# Log entry: minimum direct gap and effective electron mass of crystals of space group P3m1

I calculated the minimum direct gap and effective electron mass of 7 crystals of space group P3m1 with revPBE in PySCF, and the table below lists the results. The crystal structures had been relaxed with r2SCAN before these calculations.

```json
[
  {"crystal": "Al3AsP2", "minimum direct gap (eV)": 2.47, "electron mass (mₑ)": 0.335},
  {"crystal": "ZnTe", "minimum direct gap (eV)": 1.42, "electron mass (mₑ)": 0.095},
  {"crystal": "ZnS", "minimum direct gap (eV)": 2.25, "electron mass (mₑ)": 0.180},
  {"crystal": "LaScO3", "minimum direct gap (eV)": 3.75, "electron mass (mₑ)": 1.021},
  {"crystal": "MgPbTeSe", "minimum direct gap (eV)": 1.83, "electron mass (mₑ)": 0.355},
  {"crystal": "Zn4TeSe2S", "minimum direct gap (eV)": 0.50, "electron mass (mₑ)": 0.122},
  {"crystal": "ZnSe", "minimum direct gap (eV)": 1.42, "electron mass (mₑ)": 0.105}
]
```

Crystals with a larger minimum direct gap mostly have a larger effective electron mass as well, though not in every case. ZnTe and Zn4TeSe2S do not fit the trend: minimum direct gap 1.42 eV against 0.50 eV, yet effective electron mass 0.095 mₑ against 0.122 mₑ, so the effective electron mass of ZnTe is smaller. Of all rows, LaScO3 shows the largest minimum direct gap, at 3.75 eV. The smallest minimum direct gap belongs to Zn4TeSe2S, at 0.50 eV.